We ran PET-OMat-S calculations in UPET 0.3.1 for 11 crystals of space group I2_12_12_1. The table gives the resulting lattice parameter a, Young's modulus and transverse speed of sound for each of them.

\begin{tabular}{lrrr}
\hline
crystal & a (Å) & Young's modulus (GPa) & transverse speed of sound (km/s) \\
\hline
GaBP2 & 5.02 & 191 & 4.6 \\
MgSnSbP & 6.13 & 52 & 2.2 \\
Sr2Au3PdGe4 & 6.44 & 60 & 1.6 \\
CoNi5CuPt & 5.09 & 216 & 2.7 \\
AlAgTeS & 5.94 & 42 & 1.8 \\
MgSnAsP & 6.00 & 65 & 2.6 \\
MgSiSbAs & 6.14 & 58 & 2.4 \\
SiGe & 5.60 & 126 & 3.7 \\
SiGePbC & 5.17 & 96 & 2.4 \\
MgSnBiP & 6.04 & 44 & 1.8 \\
MgSiAsP & 5.81 & 80 & 3.3 \\
\hline
\end{tabular}

The highest Young's modulus in the table belongs to CoNi5CuPt, with 216 GPa, and the lowest to AlAgTeS, with 42 GPa. On the whole, a higher transverse speed of sound tends to come with a higher Young's modulus. This does not hold for MgSnSbP and Sr2Au3PdGe4. The transverse speed of sound of MgSnSbP is higher (2.2 km/s against 1.6 km/s), but its Young's modulus of 52 GPa is lower than the 60 GPa of Sr2Au3PdGe4. Each step down the group in MgSnAsP 65 GPa, MgSnSbP 52 GPa, MgSnBiP 44 GPa gives a smaller value of the Young's modulus.